### Calculated values of Young's modulus and minimum optical phonon frequency for crystals of space group Amm2

We calculate the Young's modulus and minimum optical phonon frequency of 18 crystals of space group Amm2 with MACE-MPA-0 in MACE 0.3.16, and the table below gives the results.

\begin{tabular}{lrr}
\hline
crystal & Young's modulus (GPa) & min. optical phonon at Γ (cm⁻¹) \\
\hline
Li2TaNbO6 & 46 & 60 \\
Cd2SeSO8 & 59 & 53 \\
Ca8Bi3PO2 & 73 & 22 \\
NiPtGe & 83 & 57 \\
PdPt5SiGe2 & 104 & 46 \\
GeSn4C3 & 105 & 64 \\
ZrTiFe2H2 & 135 & 102 \\
ZnCdGe4O10 & 136 & 75 \\
HfWSi4 & 141 & 55 \\
K2TaBiO6 & 148 & 76 \\
TiFe3NiPt & 163 & 119 \\
PdRu3Si4 & 193 & 69 \\
Fe2CoPt & 195 & 89 \\
TiTaNb2Ru4 & 207 & 85 \\
HfTiNb2Si8 & 238 & 104 \\
Al3NiCuRu3 & 244 & 90 \\
Fe3Co2Ni7 & 253 & 111 \\
Ta2Co5Ir & 277 & 84 \\
\hline
\end{tabular}

Ta2Co5Ir has the highest Young's modulus in the table, 277 GPa, and Li2TaNbO6 has the lowest Young's modulus, 46 GPa. Crystals with a higher minimum optical phonon frequency mostly have a higher Young's modulus as well. TiFe3NiPt and Ta2Co5Ir go against this tendency. The minimum optical phonon frequency of TiFe3NiPt is higher (119 cm⁻¹ against 84 cm⁻¹), yet its Young's modulus is lower (163 GPa against 277 GPa). We find nearly the same minimum optical phonon frequency for ZrTiFe2H2 and HfTiNb2Si8, 102 cm⁻¹ and 104 cm⁻¹, while their values of Young's modulus, 135 GPa and 238 GPa, differ clearly.